The following table gives formation energy, Fermi velocity and mean nearest-neighbour distance for each of 9 crystals of space group R-3m, as calculated at the PBE level in VASP 6.6.1.

```json
[
  {"crystal": "ScNb", "formation energy (eV/atom)": 0.2235, "mean Fermi velocity (×10⁵ m/s)": 3.9, "mean nearest-neighbour distance (Å)": 3.058},
  {"crystal": "CrFe3", "formation energy (eV/atom)": 0.1620, "mean Fermi velocity (×10⁵ m/s)": 3.0, "mean nearest-neighbour distance (Å)": 2.486},
  {"crystal": "CrMoC2", "formation energy (eV/atom)": 0.0852, "mean Fermi velocity (×10⁵ m/s)": 3.7, "mean nearest-neighbour distance (Å)": 2.106},
  {"crystal": "InBi", "formation energy (eV/atom)": 0.0693, "mean Fermi velocity (×10⁵ m/s)": 10.7, "mean nearest-neighbour distance (Å)": 3.484},
  {"crystal": "SnPb", "formation energy (eV/atom)": 0.0432, "mean Fermi velocity (×10⁵ m/s)": 12.6, "mean nearest-neighbour distance (Å)": 3.473},
  {"crystal": "FeNi2Pt", "formation energy (eV/atom)": -0.0269, "mean Fermi velocity (×10⁵ m/s)": 3.2, "mean nearest-neighbour distance (Å)": 2.520},
  {"crystal": "ZrMoSi2", "formation energy (eV/atom)": -0.2551, "mean Fermi velocity (×10⁵ m/s)": 3.2, "mean nearest-neighbour distance (Å)": 2.556},
  {"crystal": "AlPt", "formation energy (eV/atom)": -0.7895, "mean Fermi velocity (×10⁵ m/s)": 9.7, "mean nearest-neighbour distance (Å)": 2.643},
  {"crystal": "CoPtO2", "formation energy (eV/atom)": -0.8560, "mean Fermi velocity (×10⁵ m/s)": 5.4, "mean nearest-neighbour distance (Å)": 1.939}
]
```

Comparing the mean nearest-neighbour distance with the formation energy across the table reveals no consistent pattern. The 3 crystals that contain platinum have a mean formation energy of -0.5575 eV/atom, the others one of 0.0547 eV/atom. At the upper end of the formation energy column stands ScNb with 0.2235 eV/atom. At the lower end stands CoPtO2 with -0.8560 eV/atom.